Calculated Fermi velocity and density of states near the Fermi level of crystals of space group Immm

Fermi velocity and density of states near the Fermi level, calculated with WC in FLEUR MaX-R8.1, for 12 crystals of space group Immm. Values are below. Before these runs, all structures were relaxed with PBEsol. Mean atomic mass was taken from the chemical formula. No calculation involved.

<table>
<tr><th>crystal</th><th>mean atomic mass (u)</th><th>mean Fermi velocity (×10⁵ m/s)</th><th>DOS within 0.2 eV of the Fermi level (states/eV per atom)</th></tr>
<tr><td>PdPt2</td><td>165.5</td><td>3.279</td><td>1.83</td></tr>
<tr><td>VPt2</td><td>147.0</td><td>4.697</td><td>0.68</td></tr>
<tr><td>VPd2</td><td>87.9</td><td>4.055</td><td>0.82</td></tr>
<tr><td>HfSi2</td><td>78.2</td><td>5.763</td><td>0.56</td></tr>
<tr><td>Co2Pd</td><td>74.8</td><td>2.898</td><td>1.10</td></tr>
<tr><td>GaBSbAs</td><td>69.3</td><td>9.408</td><td>0.42</td></tr>
<tr><td>NiCu2</td><td>61.9</td><td>4.593</td><td>0.58</td></tr>
<tr><td>VCo2</td><td>56.3</td><td>2.405</td><td>1.41</td></tr>
<tr><td>VNi2</td><td>56.1</td><td>3.513</td><td>0.85</td></tr>
<tr><td>TiNbSi2</td><td>49.2</td><td>5.441</td><td>0.49</td></tr>
<tr><td>Al2Ni</td><td>37.6</td><td>7.537</td><td>0.27</td></tr>
<tr><td>TiSi2</td><td>34.7</td><td>5.917</td><td>0.46</td></tr>
</table>

Most crystals here follow one pattern. The higher the Fermi velocity, the lower the density of states near the Fermi level. A few break it. Compare PdPt2 and Co2Pd. PdPt2 has the higher Fermi velocity, 3.279 ×10⁵ m/s against 2.898 ×10⁵ m/s. But its density of states near the Fermi level is higher, 1.83 states/eV per atom against 1.10 states/eV per atom. For density of states near the Fermi level, PdPt2 is at the top with 1.83 states/eV per atom and Al2Ni at the bottom with 0.27 states/eV per atom. Density of states near the Fermi level along one group of the periodic table: VNi2 0.85 states/eV per atom, VPd2 0.82 states/eV per atom, VPt2 0.68 states/eV per atom. Steady fall.